# Calculated lattice parameter c, formation energy and band gap, crystals of space group R-3c that contain oxygen

The table lists lattice parameter c, formation energy and band gap for 9 crystals of space group R-3c that contain oxygen. We compute all values with PBEsol in GPAW 26.7.0.

| crystal | c (Å) | formation energy (eV/atom) | band gap (eV) |
|---|---|---|---|
| AgPO3 | 12.42 | -0.8086 | 0.0 |
| AgSbO3 | 13.58 | -0.9520 | 0.0 |
| Fe2O3 | 13.27 | -1.2478 | 0.0 |
| ZnCO3 | 14.87 | -1.4906 | 3.6 |
| NbCuO3 | 14.22 | -1.9491 | 0.3 |
| Cr2O3 | 13.75 | -2.0094 | 1.4 |
| BaSnO3 | 14.28 | -2.3013 | 0.8 |
| YCoO3 | 12.14 | -2.3418 | 0.3 |
| LuBO3 | 16.08 | -3.1087 | 5.0 |

The lattice parameter c and the band gap tend to rise together here: a larger lattice parameter c usually comes with a larger band gap. Compare AgSbO3 with YCoO3: the lattice parameter c of AgSbO3 is larger (13.58 Å against 12.14 Å), and still its band gap is smaller, at 0.0 eV against 0.3 eV.